**Crystals of space group I-42m: effective electron mass, minimum optical phonon frequency and volume per atom**

We calculated the effective electron mass, minimum optical phonon frequency and volume per atom of 14 crystals of space group I-42m. The method was PBE, and the program was the unnamed code. The mean atomic mass comes from the formula alone, not from the calculations.

```
crystal     electron mass (mₑ)  mean atomic mass (u)  min. optical phonon at Γ (cm⁻¹)  volume per atom (Å³)
Be3CoO4                  1.149                 18.75                            241.4                   8.1
Na3PO4                   0.501                 20.49                            132.3                  14.1
SrCaSn2O6                0.290                 46.11                           -141.6                  13.3
LaLuAl2O6                0.746                 46.38                           -152.7                  10.7
Zr2HfSnO8                0.720                 50.64                             48.5                  11.6
SrCaHf2O6                0.846                 58.07                           -130.3                  13.6
Zr3HfS8                  0.281                 59.05                            -56.9                  20.9
Hf3TiO8                  3.007                 59.28                             51.1                  11.2
GaCd2CuS4                0.101                 60.79                             63.3                  22.4
SrSn2PbO6                0.433                 62.82                            -99.7                  13.8
ZrHf3O8                  0.884                 62.89                             37.3                  11.4
Li2CdGeSe4               0.174                 64.35                             54.8                  25.2
Hf3SnO8                  0.654                 65.18                             47.9                  11.5
ZrHf2SnS8                0.625                 68.62                             53.9                  21.0
```

The table shows a trend. When the effective electron mass is larger, the volume per atom is mostly smaller. Hf3SnO8 and SrCaHf2O6 are a counterexample. With 0.846 mₑ against 0.654 mₑ, SrCaHf2O6 has the larger effective electron mass. But its volume per atom is larger: 13.6 Å³, against 11.5 Å³ for Hf3SnO8.

The volume per atom is largest for Li2CdGeSe4 (25.2 Å³) and smallest for Be3CoO4 (8.1 Å³). The mean volume per atom is 11.9 Å³ for the 10 crystals that contain oxygen, and 22.4 Å³ for the rest. The volumes here come from PBE, which usually makes them slightly too large. The densities are therefore slightly too low. Look for negative numbers in the frequency column. Each one is an imaginary frequency. A structure with such a frequency is not stable in this form. Some of these crystals exist only on paper. Calculations like these do not show which ones can be made.